### Table of ionisation energy, band gap and electron affinity for films that contain lithium

Here we collect 8 films that contain lithium. For each, the ionisation energy, band gap and electron affinity were calculated with r2SCAN, using GPAW 26.7.0. The crystal structures were not relaxed with the same method. That step had already been done with PBEsol.

| crystal | crystal structure | film | ionisation energy (eV) | band gap (eV) | electron affinity (eV) |
|---|---|---|---|---|---|
| LiGaS2(100) | Pmn2_1 | 17.1 Å | 6.272 | 2.56 | 3.71 |
| LiAgCl2(110) | – | 7 Å, Ag at the surface | 6.176 | 2.46 | 3.71 |
| NaLiGa2Te4(100) | I-4 | 6.8 Å | 5.309 | 1.60 | 3.71 |
| LiScS2(11-20) | P-6m2 | 8.7 Å | 5.325 | 1.96 | 3.37 |
| Li2TiO3(010) | Immm | 7.9 Å | 6.299 | 3.63 | 2.67 |
| Li2Cu4S3(001) | – | 8 Å, Li at the surface | 3.112 | 0.72 | 2.39 |
| Li3N(10-10) | P6/mmm | 15.6 Å | 2.810 | 1.20 | 1.61 |
| Li2HfF6(10-10) | P-31m | 17.2 Å | 9.291 | 8.36 | 0.93 |

Crystals with a higher ionisation energy mostly have a larger band gap as well, although this is a tendency rather than a strict rule. Not every pair follows this. Although Li2Cu4S3(001) has a higher ionisation energy than Li3N(10-10) (3.112 eV against 2.810 eV), its band gap is smaller (0.72 eV against 1.20 eV). The ionisation energy ranges from 2.810 eV for Li3N(10-10) up to 9.291 eV for Li2HfF6(10-10).